**Calculated band gaps for crystals that contain fluorine**

Using GPAW with r2SCAN+D3(BJ), band gaps were calculated for 16 crystals that contain fluorine. The table gives the results. Relaxation of the structures was done separately, with PBE+D3(BJ), before the runs listed here. The mean atomic mass is not a calculated result. It follows directly from the formula.

```
crystal    structure  band gap (eV)  mean atomic mass (u)
MgB2F8         P-3m1           9.01                 17.99
H6CNF            R3m           6.67                  5.67
AsH4F         Cmc2_1           5.58                 16.33
SbPF10           P-1           5.01                 28.56
Ca2SnPbF8       P4mm           3.73                 46.50
Ca2CdSnF8       P4mm           2.81                 38.60
BiPF10           P-1           2.55                 35.83
BrF3          Cmc2_1           2.50                 34.22
SiGeN2F2        Cmmm           1.85                 27.79
LiAsNF           R3m           1.77                 28.72
LiBiNF           R3m           1.73                 62.23
CuAuO4F2          C2           0.61                 45.31
AgF2            Pbca           0.00                 48.62
AgF2          P2_1/c           0.00                 48.62
Au3F8         P2_1/c           0.00                 67.54
SiPbN2F2        Cmmm           0.00                 50.22
```

In general, the band gap falls as the mean atomic mass rises, with a few departures. Ca2SnPbF8 and LiAsNF go against this: Ca2SnPbF8 has the higher mean atomic mass (46.50 u against 28.72 u), yet its band gap is larger, 3.73 eV against 1.77 eV.

Calculations of this kind do not show whether all of these crystals can be made. Some exist only on paper.